Calculated volume per atom and density of states near the Fermi level for crystals that contain tantalum

Below are calculated volume per atom and density of states near the Fermi level for 12 crystals that contain tantalum. Method: LDA, program: Quantum ESPRESSO 7.5. The mean atomic mass column isn't a calculated result. It follows directly from the formula.

```
crystal    structure  volume per atom (Å³)  mean atomic mass (u)  DOS within 0.2 eV of the Fermi level (states/eV per atom)
Zr2TaNbN4      P-6m2                 10.84                  64.0                                                      0.359
TiTaCo6       P4/mmm                 10.91                  72.8                                                      1.038
TaC        NiAs type                 11.32                  96.5                                                      0.416
TaVCrC         P-3m1                 11.71                  74.0                                                      0.738
TaSiC2         P-4m2                 11.88                  58.3                                                      0.237
Ca2TaSnO6     P4/mmm                 12.57                  47.6                                                      0.419
Ta2N           P-31m                 12.76                 125.3                                                      0.332
TaSnPb2O6     P4/mmm                 13.19                  81.0                                                      0.372
TaAl3         I4/mmm                 15.19                  65.5                                                      0.149
TaSiAs        P4/nmm                 15.54                  94.7                                                      0.234
TaSeS          P-6m2                 19.61                  97.3                                                      0.787
TaSe2       P6_3/mmc                 20.87                 113.0                                                      0.819
```

- Sorting by mean atomic mass tells little about density of states near the Fermi level. The two look unrelated in this set.
- The highest density of states near the Fermi level belongs to TiTaCo6 (1.038 states/eV per atom), the lowest to TaAl3 (0.149 states/eV per atom).
- The mean atomic mass hardly differs between TaC (96.5 u) and TaSeS (97.3 u), yet the density of states near the Fermi level does: 0.416 states/eV per atom against 0.787 states/eV per atom.